We used VASP 6.6.1 with PBE+U to calculate the maximum atomic spin moment, volume per atom and band gap on the k-point mesh of 18 crystals that contain caesium. The table shows the values. A gap below 0.1 eV counts as zero. Unlike the other columns, the mean atomic mass comes from the formula, not from the calculations.

```
crystal      structure  mean atomic mass (u)  max. spin moment of an atom (μB)  volume per atom (Å³)  gap on the k-point mesh (eV)
CsYCrO4           Pbcm                 48.26                               2.1                 15.57                          0.86
CsCrTlO3          Cmcm                 72.88                               2.0                 20.65                          0.97
Cs2TiNi3F12       R-3m                 39.87                               1.8                 16.25                          2.39
Cs2KMn2F7       I4/mmm                 45.65                               4.7                 18.42                          4.08
Cs2VF6            Cmcm                 47.86                               1.0                 19.63                          2.10
Cs4MnNi3F12       R-3m                 49.53                               4.7                 16.86                          4.68
Cs2Ni3AgF12       R-3m                 43.21                               1.7                 16.13                          0.00
Cs3MnO3         P2_1/c                 71.67                               3.8                 24.88                          1.78
Cs2V3CuF12        C2/m                 39.45                               2.0                 17.03                          0.00
Cs4BaNi3F12       R-3m                 53.65                               1.8                 19.20                          5.66
Cs3VMn2O6          P-1                 54.63                               3.8                 20.34                          1.36
CsTiCoF7          Cmcm                 37.27                               2.8                 15.91                          2.48
Cs3MnF6            P-1                 56.77                               3.8                 22.04                          1.69
Cs3RbFeO3          P-1                 73.50                               3.7                 27.12                          1.35
CsGdHgSe3         Cmcm                121.28                               6.9                 33.39                          1.33
CsFePO4         Pna2_1                 40.53                               3.7                 18.06                          3.34
CsV2FeO7          P2/c                 36.60                               4.3                 14.20                          2.22
CsVSe2O6            Cc                 43.78                               1.9                 18.91                          1.94
```

Across the table, the mean atomic mass does not predict the band gap on the k-point mesh in any clear way. The mean atomic mass of Cs2TiNi3F12 (39.87 u) is close to that of Cs2V3CuF12 (39.45 u). The band gap on the k-point mesh, however, is 2.39 eV for Cs2TiNi3F12 and 0.00 eV for Cs2V3CuF12. For the 4 crystals that contain nickel, the mean band gap on the k-point mesh is 3.18 eV, against 1.82 eV for the rest.